## Calculated mean nearest-neighbour distance and bulk modulus for crystals of 5 elements

Calculations with PET-OMAD-S in UPET 0.3.1 gave mean nearest-neighbour distance and bulk modulus for 11 crystals of 5 elements, as tabulated below.

```
crystal         structure  mean nearest-neighbour distance (Å)  bulk modulus (GPa)
AlGa2InSb3As           Cm                               2.5932                  48
In2CdSnAs3P            Cc                               2.5754                  55
Al2InBSb2As2         Amm2                               2.3859                  59
Al3Ga2Sb2As2P          Cm                               2.4610                  60
Al3Ga3Sb2As2P2         Pc                               2.4378                  62
Al3Ga6InSb2P12         C2                               2.3779                  63
Zr2Hf2Si4Se3S        I4mm                               2.6397                 117
YNbBe2SiGe          P-3m1                               2.3777                 129
ScAl2GaIn2N6           Cm                               1.9609                 162
ZrHfTi2MoN5            Cm                               2.1208                 260
TaV2WCN3             P3m1                               2.1027                 321
```

Values of bulk modulus range from 48 GPa for AlGa2InSb3As to 321 GPa for TaV2WCN3. The table shows a tendency for mean nearest-neighbour distance to be smaller where bulk modulus is higher. Zr2Hf2Si4Se3S and Al2InBSb2As2 run against this tendency. Zr2Hf2Si4Se3S has the higher bulk modulus, 117 GPa against 59 GPa, yet its mean nearest-neighbour distance is larger: 2.6397 Å against 2.3859 Å. Of the crystals, 3 contain nitrogen. Their bulk modulus averages 248 GPa, against 74 GPa for the remainder.